### Crystals that contain silver: calculated effective electron mass and Poisson's ratio

The effective electron mass and Poisson's ratio given here for 13 crystals that contain silver are results of GFN1-xTB calculations run in tblite 0.8.0.

| crystal | electron mass (mₑ) | Poisson's ratio |
|---|---|---|
| LiAg3Cl4 (P-43m) | 1.06 | 0.4348 |
| Ag4BrCl3 (P-43m) | 0.86 | 0.4353 |
| Ag3AuCl4 (P-43m) | 0.79 | 0.4397 |
| AgCl (rock salt) | 0.74 | 0.4326 |
| Ag4Br3Cl (P-43m) | 0.74 | 0.4335 |
| Ag3BrCl2 (Immm) | 0.70 | 0.4389 |
| AgBr (zinc blende) | 0.67 | 0.4290 |
| Ag4Br3Cl (Pm-3m) | 0.65 | 0.4171 |
| AgBr (rock salt) | 0.60 | 0.4072 |
| CuAg3Br4 (P-43m) | 0.60 | 0.4246 |
| Cu3AgCl4 (P-43m) | 0.55 | 0.4141 |
| Ag2ICl (R-3m) | 0.51 | 0.3967 |
| Cu3AgBr4 (P-43m) | 0.43 | 0.4106 |

Crystals with a larger effective electron mass tend to have a higher Poisson's ratio. An exception appears when LiAg3Cl4 is compared with Ag3AuCl4. With an effective electron mass of 1.06 mₑ against 0.79 mₑ, LiAg3Cl4 has the larger effective electron mass, while its Poisson's ratio (0.4348) is lower than that of Ag3AuCl4 (0.4397).